We ran PET-MAD-S 1.6 calculations in UPET for 8 crystals that contain bromine. The table shows the resulting bulk modulus and shear modulus.

| crystal | structure | bulk modulus (GPa) | shear modulus (GPa) |
|---|---|---|---|
| La2Br3F3 | P-6 | 58 | 18 |
| AlSbP2Br2 | P2/m | 42 | 24 |
| LiAg3Br4 | C2/m | 40 | 12 |
| LiScBr2N2 | P2_1/c | 38 | 15 |
| CsScBr2Cl | P4/mmm | 32 | 18 |
| Ge4Sb2IBr | Cm | 32 | 17 |
| NaBr | NiAs type | 21 | 10 |
| RbPbIBrCl | Pmmm | 20 | 8 |

RbPbIBrCl has the lowest bulk modulus of all entries. La2Br3F3 has the highest bulk modulus. Crystals with a higher bulk modulus tend to have a higher shear modulus as well. The trend is not strict. For LiAg3Br4 the bulk modulus is 40 GPa, for CsScBr2Cl it is 32 GPa. So LiAg3Br4 has the higher bulk modulus. But the shear modulus of LiAg3Br4 (12 GPa) is lower than that of CsScBr2Cl (18 GPa).